**Density of states near the Fermi level, Fermi velocity, volume per atom and density for a set of crystals of two elements**

The table below gives the density of states near the Fermi level, Fermi velocity, volume per atom and density of 10 crystals of two elements. All values were calculated with RPBE in VASP 6.6.1.

```json
[
  {"crystal": "NiW2", "structure": "I4/mmm", "DOS within 0.2 eV of the Fermi level (states/eV per atom)": 1.40, "mean Fermi velocity (×10⁵ m/s)": 2.0, "volume per atom (Å³)": 14.699, "density (g/cm³)": 16.06},
  {"crystal": "Ta2N", "structure": "CdI2 type", "DOS within 0.2 eV of the Fermi level (states/eV per atom)": 0.41, "mean Fermi velocity (×10⁵ m/s)": 6.2, "volume per atom (Å³)": 13.758, "density (g/cm³)": 15.12},
  {"crystal": "HfTa3", "structure": "P-6m2", "DOS within 0.2 eV of the Fermi level (states/eV per atom)": 1.46, "mean Fermi velocity (×10⁵ m/s)": 3.3, "volume per atom (Å³)": 19.845, "density (g/cm³)": 15.09},
  {"crystal": "TaB", "structure": "Cmcm", "DOS within 0.2 eV of the Fermi level (states/eV per atom)": 0.22, "mean Fermi velocity (×10⁵ m/s)": 6.4, "volume per atom (Å³)": 11.527, "density (g/cm³)": 13.81},
  {"crystal": "Hf2Cd", "structure": "I4/mmm", "DOS within 0.2 eV of the Fermi level (states/eV per atom)": 0.65, "mean Fermi velocity (×10⁵ m/s)": 3.3, "volume per atom (Å³)": 22.632, "density (g/cm³)": 11.48},
  {"crystal": "TaP", "structure": "rock salt", "DOS within 0.2 eV of the Fermi level (states/eV per atom)": 0.70, "mean Fermi velocity (×10⁵ m/s)": 7.2, "volume per atom (Å³)": 16.468, "density (g/cm³)": 10.68},
  {"crystal": "MoB", "structure": "Cmcm", "DOS within 0.2 eV of the Fermi level (states/eV per atom)": 0.47, "mean Fermi velocity (×10⁵ m/s)": 5.6, "volume per atom (Å³)": 10.544, "density (g/cm³)": 8.41},
  {"crystal": "NbC", "structure": "Cmcm", "DOS within 0.2 eV of the Fermi level (states/eV per atom)": 0.37, "mean Fermi velocity (×10⁵ m/s)": 5.4, "volume per atom (Å³)": 12.649, "density (g/cm³)": 6.89},
  {"crystal": "FeSi", "structure": "P6_3/mmc", "DOS within 0.2 eV of the Fermi level (states/eV per atom)": 1.00, "mean Fermi velocity (×10⁵ m/s)": 2.8, "volume per atom (Å³)": 16.046, "density (g/cm³)": 4.34},
  {"crystal": "SiC", "structure": "WC type", "DOS within 0.2 eV of the Fermi level (states/eV per atom)": 0.28, "mean Fermi velocity (×10⁵ m/s)": 10.8, "volume per atom (Å³)": 9.242, "density (g/cm³)": 3.60}
]
```

As a rule, the density of states near the Fermi level is higher where the volume per atom is larger, though the rule is not strict. One exception is Hf2Cd. Its volume per atom is larger than that of NiW2 (22.632 Å³ against 14.699 Å³), and still its density of states near the Fermi level, at 0.65 states/eV per atom, is lower than that of NiW2, at 1.40 states/eV per atom. The volume per atom ranges from 9.242 Å³ for SiC to 22.632 Å³ for Hf2Cd.